**Overview of the calculated shear modulus, elastic constant C13 and elastic constant C33 of crystals of four elements**

Calculations with PET-OMat-S+D3(BJ), carried out in UPET 0.3.1, provided the shear modulus, elastic constant C13 and elastic constant C33 of the 18 crystals of four elements given in the table.

\begin{tabular}{lrrr}
\hline
crystal & shear modulus (GPa) & C13 (GPa) & C33 (GPa) \\
\hline
BiAsTe2Se (R3m) & 20.5 & 27.86 & 53 \\
Cs4MnAs2Cl12 (R-3m) & 10.1 & 8.97 & 33 \\
ZnCdHgSe3 (P3m1) & 16.6 & 36.26 & 92 \\
TaNb2AsO10 (P-4) & 45.3 & 23.45 & 94 \\
Zr2HfSeS5 (P3m1) & 28.1 & 10.67 & 52 \\
CaMg2BiAs (P3m1) & 28.5 & 27.49 & 70 \\
Al2InSbAs2 (I-4m2) & 29.9 & 46.84 & 85 \\
GeSnSe3S (P3m1) & 19.4 & 16.46 & 48 \\
AlGaSbAs (R3m) & 32.8 & 30.22 & 117 \\
GaTlTeSe (P-6m2) & 15.4 & 11.75 & 46 \\
Hf2InPt2Sb (I-42d) & 67.9 & 109.35 & 223 \\
Al3CuP2Se2 (P-4m2) & 36.9 & 63.02 & 112 \\
LuY2Ni3Sb3 (P3m1) & 70.1 & 65.68 & 183 \\
Al4GaInP6 (P3m1) & 43.3 & 43.63 & 163 \\
ZrHf2Se5S (P3m1) & 28.4 & 12.63 & 52 \\
YAgTeSe (R3m) & 19.9 & 46.73 & 73 \\
Li2CdSnS4 (I-42m) & 16.3 & 34.12 & 49 \\
Ti2AlNi2P (R3m) & 85.8 & 88.70 & 273 \\
\hline
\end{tabular}

Where the elastic constant C33 is higher, the shear modulus is mostly higher too. An exception to this trend is ZnCdHgSe3: its elastic constant C33 is higher than that of ZrHf2Se5S (92 GPa vs 52 GPa), yet its shear modulus is lower (16.6 GPa vs 28.4 GPa).

With 85.8 GPa, Ti2AlNi2P has the highest shear modulus of all crystals in the table, whereas the shear modulus of Cs4MnAs2Cl12 is lowest, at 10.1 GPa. The 3 crystals that contain phosphorus have a mean shear modulus of 55.3 GPa, whereas the mean for the remaining crystals is 29.9 GPa.